## Computed change in volume per atom, substitution energy and distance to the site's neighbours for a set of magnesium-doped crystals that contain germanium

For 9 magnesium-doped crystals that contain germanium, the table reports change in volume per atom, substitution energy and distance to the site's neighbours as obtained from calculations with PET-OMat-S. These calculations were carried out in UPET 0.3.1.

```
crystal     crystal structure                      defect  change in volume (%)  substitution energy (eV)  mean distance to neighbours (Å)
Si4Ge2C                    Cm  Mg-doped, cell of 28 atoms                  1.56                       1.6                             2.14
Si11Ge                   P3m1  Mg-doped, cell of 48 atoms                  1.24                       2.1                             2.56
Si3Ge4Sn                P-43m  Mg-doped, cell of 32 atoms                 −0.19                       1.0                             2.56
Si15Ge                   P3m1  Mg-doped, cell of 48 atoms                  1.27                       2.1                             2.58
Si6GeSn5                 P3m1  Mg-doped, cell of 36 atoms                  0.01                       1.1                             2.65
La3ScGe3                P-6m2  Mg-doped, cell of 28 atoms                 −0.22                      −0.1                             2.68
HfTiSi3Ge                  Cm  Mg-doped, cell of 24 atoms                  1.86                       2.6                             2.77
GeTe                      R3m  Mg-doped, cell of 32 atoms                 −0.37                      −1.3                             3.04
Ac4LiHgGe2               R-3m  Mg-doped, cell of 32 atoms                 −0.11                       1.0                             3.44
```

Crystals with a larger change in volume per atom tend to have a higher substitution energy. The trend does not hold for Mg-doped Si4Ge2C relative to Mg-doped Si11Ge. The change in volume per atom is larger for Mg-doped Si4Ge2C (1.56 %) than for Mg-doped Si11Ge (1.24 %). The substitution energy of Mg-doped Si4Ge2C (1.6 eV) is nonetheless lower than that of Mg-doped Si11Ge (2.1 eV). Defects here are uncharged. The pure elements serve as the reservoir for atoms added or removed.